Table of density and volume per atom for crystals that contain germanium

This entry collects the density and volume per atom of 9 crystals that contain germanium. The values are results of r2SCAN calculations performed with VASP. The column of mean atomic mass is derived from the chemical formulae rather than from the calculations.

```
crystal,structure,density (g/cm³),volume per atom (Å³),mean atomic mass (u)
Pt3W2Ge,Cm,18.65,15.223,170.9
Hg2GeSnBi3P,P1,7.99,32.495,156.3
Nb3Ir3Si2GeSn,Pm,10.56,17.348,110.3
Ge11Sn5,P3m1,5.44,26.556,87.0
SiGe7Sn4,P3m1,5.28,26.530,84.3
TiGe,zinc blende,4.05,24.686,60.2
GeSnO4,P321,3.45,20.494,42.6
Si3GeSn2N8,Pm,4.85,12.384,36.2
GeC2O6,C222,3.39,10.482,21.4
```

As a rule, the mean atomic mass and the density rise together in this table, although individual crystals may depart from this. An exception is found in Hg2GeSnBi3P and Nb3Ir3Si2GeSn. The mean atomic mass of Hg2GeSnBi3P is higher (156.3 u against 110.3 u), but its density, at 7.99 g/cm³, is lower than that of Nb3Ir3Si2GeSn, at 10.56 g/cm³. That Hg2GeSnBi3P is less dense than Nb3Ir3Si2GeSn is explained by the volume per atom. The value for Hg2GeSnBi3P is 32.495 Å³ and that for Nb3Ir3Si2GeSn is 17.348 Å³, which more than compensates for the heavier atoms of Hg2GeSnBi3P. Of the crystals in the table, Pt3W2Ge has the highest density, at 18.65 g/cm³, and GeC2O6 the lowest, at 3.39 g/cm³.